## Computed band gap, electron affinity and ionisation energy of films that contain oxygen

Below are 11 films that contain oxygen. Their band gap, electron affinity and ionisation energy come from PBEsol calculations carried out in GPAW 26.7.0. Before these calculations, the crystal structures had been relaxed with r2SCAN.

```
crystal          crystal structure    film  band gap (eV)  electron affinity (eV)  ionisation energy (eV)
BaGeO3(001)             P2_12_12_1   6.4 Å            3.5                     1.6                    5.16
LaLuO3(100)                 P2_1/m  11.9 Å            3.3                     2.0                    5.27
HfO2(001)                     Pbca  15.1 Å            3.3                     4.0                    7.29
ZnWO4(010)                    P2/c  11.4 Å            2.8                     4.3                    7.17
SnSiO4(110)                 C222_1   5.1 Å            2.7                     5.4                    8.09
CdTiO3(10-11)                  R-3  17.4 Å            2.6                     3.5                    6.17
GeO2(001)                 P4_12_12  10.8 Å            2.3                     5.5                    7.73
InHO2(100)                  Pmn2_1  10.0 Å            1.6                     4.8                    6.49
ZrSO(100)                   P4/nmm   9.0 Å            1.5                     4.4                    5.91
ZnO(10-10)                wurtzite   5.7 Å            1.3                     4.6                    5.91
KAlMo2O8(10-10)              P-3m1   9.7 Å            0.5                     5.9                    6.35
```

Among these crystals, KAlMo2O8(10-10) has the smallest band gap, 0.5 eV, while that of BaGeO3(001) is largest, 3.5 eV. Comparing any two crystals, the one with the larger band gap usually has the smaller electron affinity. The tendency does not hold for SnSiO4(110) and ZrSO(100). Although SnSiO4(110) has the larger band gap, 2.7 eV compared with 1.5 eV, its electron affinity of 5.4 eV is larger than the 4.4 eV of ZrSO(100).